**Calculated maximum atomic orbital moment, density of states near the Fermi level and maximum atomic spin moment for crystals of space group P4/nmm**

We calculated the maximum atomic orbital moment, density of states near the Fermi level and maximum atomic spin moment of 8 crystals of space group P4/nmm with PBEsol+SOC, using VASP. The results are shown in the table below. The atomic positions and cell shapes come from an earlier relaxation with PBEsol. The column with the mean atomic mass is different from the others, because it depends only on the formula and not on any calculation.

| crystal | mean atomic mass (u) | max. orbital moment of an atom (μB) | DOS within 0.2 eV of the Fermi level (states/eV per atom) | max. spin moment of an atom (μB) |
|---|---|---|---|---|
| CsVSb | 101.87 | 0.01 | 1.107 | 0.7 |
| LaMnPO | 60.21 | 0.01 | 0.573 | 1.3 |
| RbMnP | 57.13 | 0.03 | 0.824 | 1.7 |
| MnAlGe | 51.52 | 0.02 | 0.563 | 1.8 |
| CsFeSb | 103.50 | 0.11 | 1.189 | 2.2 |
| RbMnSb | 87.39 | 0.05 | 0.719 | 3.8 |
| RbMnBi | 116.46 | 0.09 | 0.714 | 4.0 |
| Gd2BiN | 134.37 | 0.05 | 0.216 | 6.8 |

As a rule, crystals with a larger maximum atomic orbital moment also have a larger maximum atomic spin moment, though the rule does not hold in every case. We can see an exception when we compare CsFeSb with Gd2BiN. CsFeSb has the larger maximum atomic orbital moment (0.11 μB against 0.05 μB), and yet its maximum atomic spin moment of 2.2 μB is smaller than the 6.8 μB of Gd2BiN.